## Calculated change in volume per atom, substitution energy and density of states near the Fermi level of palladium-doped crystals that contain titanium

Each row of the table is one of 7 palladium-doped crystals that contain titanium, and the columns give its change in volume per atom, substitution energy and density of states near the Fermi level. The numbers were calculated in the unnamed plane-wave code with PBEsol.

```
crystal	crystal structure	defect	change in volume (%)	substitution energy (eV)	DOS within 0.4 eV of the Fermi level (states/eV per atom)
TiN	rock salt	Pd-doped, cell of 54 atoms	1.0	6.369	0.38
HfTiIr2Si4	Pm	Pd-doped, cell of 32 atoms	0.4	-0.068	0.50
TiPt3	P6_3/mmc	Pd-doped, cell of 32 atoms	-0.1	0.145	0.54
TiAu	P4/nmm	Pd-doped, cell of 32 atoms	-0.4	-0.193	0.61
TiAu2	I4/mmm	Pd-doped, cell of 27 atoms	-0.6	-0.550	0.68
Ti	hcp	Pd-doped, cell of 36 atoms	-0.6	-0.884	1.30
TiCo2	cubic Laves	Pd-doped, cell of 24 atoms	2.2	0.486	1.40
```

Across the table, a larger change in volume per atom tends to go with a higher substitution energy. Pd-doped HfTiIr2Si4 and Pd-doped TiPt3 go against this tendency. Pd-doped HfTiIr2Si4 has the larger change in volume per atom of the two (0.4 % against -0.1 %), yet its substitution energy (-0.068 eV) is lower than that of Pd-doped TiPt3 (0.145 eV). Pd-doped TiN has the highest substitution energy in the table, at 6.369 eV. The lowest substitution energy belongs to Pd-doped Ti, at -0.884 eV. Defect energies in this set are for neutral defects, with atoms exchanged with the pure elements.